### Net spin moment per atom, formation energy and band gap of crystals of 5 elements

The table below holds net spin moment per atom, formation energy and band gap for 9 crystals of 5 elements. All values were calculated with PBEsol using Quantum ESPRESSO 7.5.

| crystal | structure | net moment per atom (μB) | formation energy (eV/atom) | band gap (eV) |
|---|---|---|---|---|
| SrCaScIrO6 | F-43m | 0.012 | -2.4399 | 0.00 |
| Sc2TaNbFe2Ru2 | P4mm | 0.024 | -0.3691 | 0.00 |
| Mg2ZnCd2CuO6 | Cm | 0.084 | -1.4914 | 0.00 |
| LiNi3AgSbO8 | R3m | 0.214 | -0.9991 | 0.00 |
| ZrHfNbMoO8 | P2 | 0.239 | -2.8117 | 0.00 |
| BaYMnCuO5 | P4mm | 0.415 | -2.3092 | 0.00 |
| BaSrMnWO6 | R-3m | 0.444 | -2.5271 | 0.00 |
| BaSrMnWO6 | F-43m | 0.476 | -2.5217 | 0.00 |
| Mn3HgTe2SeS | P3m1 | 1.850 | -0.0842 | 0.00 |

In this set, formation energy does not follow net spin moment per atom in any clear way. Crystals that contain strontium: 3, mean formation energy -2.4962 eV/atom. All others: mean -1.3441 eV/atom. Range of formation energy: from -2.8117 eV/atom for ZrHfNbMoO8 to -0.0842 eV/atom for Mn3HgTe2SeS.